Below are 18 films that contain zinc. Their mean nearest-neighbour distance and surface energy come from Stillinger-Weber calculations run in LAMMPS.

| crystal | crystal structure | film | mean nearest-neighbour distance (Å) | surface energy (J/m²) |
|---|---|---|---|---|
| HgZnTe2(110) | I-42d | 11.1 Å | 2.6844 | 0.56 |
| ZnCdTe2(11-20) | R3m | 9.0 Å | 2.6811 | 0.63 |
| ZnTe(110) | zinc blende | 10.7 Å | 2.6418 | 0.72 |
| ZnCdTeSe(11-20) | R3m | 6.3 Å | 2.5637 | 0.64 |
| Zn4CdTe4S(100) | Imm2 | 8.7 Å | 2.5479 | 0.75 |
| Zn3Te2Se(100) | Imm2 | 8.4 Å | 2.5239 | 0.77 |
| Zn3Te2S(100) | I-4m2 | 6.3 Å | 2.5035 | 0.81 |
| ZnCdSe2(11-20) | R3m | 16.8 Å | 2.4935 | 0.82 |
| ZnCd3Se2S2(010) | Cm | 10.3 Å | 2.4687 | 0.88 |
| ZnSe(110) | zinc blende | 6.0 Å | 2.4552 | 0.95 |
| ZnCd2SeS2(010) | Imm2 | 12.1 Å | 2.4383 | 0.93 |
| ZnHgSeS(11-20) | R3m | 8.1 Å | 2.4291 | 0.79 |
| ZnCd2S3(11-20) | P3m1 | 8.1 Å | 2.4283 | 0.97 |
| Zn3Se2S(100) | Cmc2_1 | 5.9 Å | 2.3930 | 0.98 |
| Zn3Cd2S5(11-20) | R3m | 7.8 Å | 2.3734 | 1.04 |
| Zn5Se2S3(11-20) | R3m | 7.9 Å | 2.3695 | 1.07 |
| Zn3SeS2(11-20) | R3m | 7.7 Å | 2.3628 | 1.09 |
| ZnS(110) | zinc blende | 5.7 Å | 2.3392 | 1.19 |

In most cases a crystal whose mean nearest-neighbour distance is larger than another's has a surface energy that is lower. Compare ZnCd3Se2S2(010) and ZnHgSeS(11-20): the mean nearest-neighbour distance is 2.4687 Å for ZnCd3Se2S2(010) and 2.4291 Å for ZnHgSeS(11-20), while the surface energy is 0.88 J/m² and 0.79 J/m². So here the larger mean nearest-neighbour distance goes with the higher surface energy. No crystal here has a surface energy above that of ZnS(110), which is 1.19 J/m², and none has one below that of HgZnTe2(110), which is 0.56 J/m². Averaged over the 7 crystals that contain tellurium, the surface energy is 0.70 J/m². Over the rest it is 0.97 J/m².